Calculated Debye temperature, density and longitudinal speed of sound for crystals of space group P4/mmm

For 10 crystals of space group P4/mmm, the Debye temperature, density and longitudinal speed of sound were calculated with PET-OMat-S using UPET 0.3.1, and the results are collected in the table below.

```
crystal     elastic Debye temperature (K)  density (g/cm³)  longitudinal speed of sound (km/s)
Ca2TiMnO6                           738.0              4.1                                8.56
Al2CoNi                             487.7              6.0                                6.47
TiFe3                               457.0              7.4                                5.77
Fe5Ni4Pt                            435.6             10.0                                4.90
TiNbRu2                             396.6              9.3                                5.91
Zn2Ru4GeSn                          361.1             10.3                                5.16
Li2AgN                              334.4              3.5                                4.71
Mn6Cd2CN                            297.6              7.5                                4.21
LaPd2As2                            219.5              8.3                                3.89
BaGa4Ag3                            172.9              6.7                                3.21
```

The highest density here is that of Zn2Ru4GeSn, 10.3 g/cm³, and the lowest is found for Li2AgN, 3.5 g/cm³. For this set of crystals, the density neither rises nor falls consistently with the Debye temperature.